Surface energy and mean nearest-neighbour distance of films with (010) faces that contain sulfur

For 19 films with (010) faces that contain sulfur we calculated surface energy and mean nearest-neighbour distance with PET-OMat-S, using UPET, and collected the results in the table.

| crystal | crystal structure | film | surface energy (J/m²) | mean nearest-neighbour distance (Å) |
|---|---|---|---|---|
| MgCd3Se2S2(010) | Cm | 6.3 Å | 0.36 | 2.51 |
| SnS(010) | Pnma | 6.0 Å | 0.41 | 2.52 |
| NbVS4(010) | Cmmm | 12.4 Å | 0.17 | 2.33 |
| Ge2TeS(010) | Cm | 6.0 Å | 0.32 | 2.50 |
| GeSnTeS(010) | Cm | 8.4 Å | 0.21 | 2.60 |
| CuBiS2(010) | Pnma | 5.8 Å | 0.34 | 2.34 |
| Ge2SnTe2S(010) | Cm | 8.4 Å | 0.22 | 2.65 |
| K2TaAgS4(010) | Fddd | 13.5 Å | 0.16 | 2.56 |
| MoCS(010) | Cmc2_1 | 20.2 Å | 0.45 | 1.88 |
| Fe2SbAsS2(010) | P-1 | 10.8 Å | 0.93 | 2.25 |
| Pb5SeS4(010) | Immm | 11.9 Å | 0.12 | 2.77 |
| FeAsS(010) | P2_1/c | 8.4 Å | 1.03 | 2.21 |
| GaInS3(010) | Cm | 7.7 Å | 0.24 | 2.29 |
| ZnCdHgS3(010) | Cm | 8.1 Å | 0.27 | 2.38 |
| ScInS3(010) | Cm | 5.7 Å | 0.42 | 2.44 |
| Pb3TeSeS(010) | Imm2 | 9.5 Å | 0.17 | 2.97 |
| Ga2In2Te5S(010) | Cm | 4.2 Å | 0.14 | 2.60 |
| CoMo2S4(010) | C2/m | 8.0 Å | 0.83 | 2.29 |
| ZrCS(010) | C2/m | 7.2 Å | 1.13 | 1.92 |

There is a tendency for the surface energy to be lower in crystals whose mean nearest-neighbour distance is larger. Compare SnS(010) with NbVS4(010). With 2.52 Å, SnS(010) has a larger mean nearest-neighbour distance than NbVS4(010) (2.33 Å), and still its surface energy of 0.41 J/m² is higher than that of NbVS4(010), which is 0.17 J/m². The highest surface energy in the table belongs to ZrCS(010), at 1.13 J/m². At the other end is Pb5SeS4(010), with 0.12 J/m².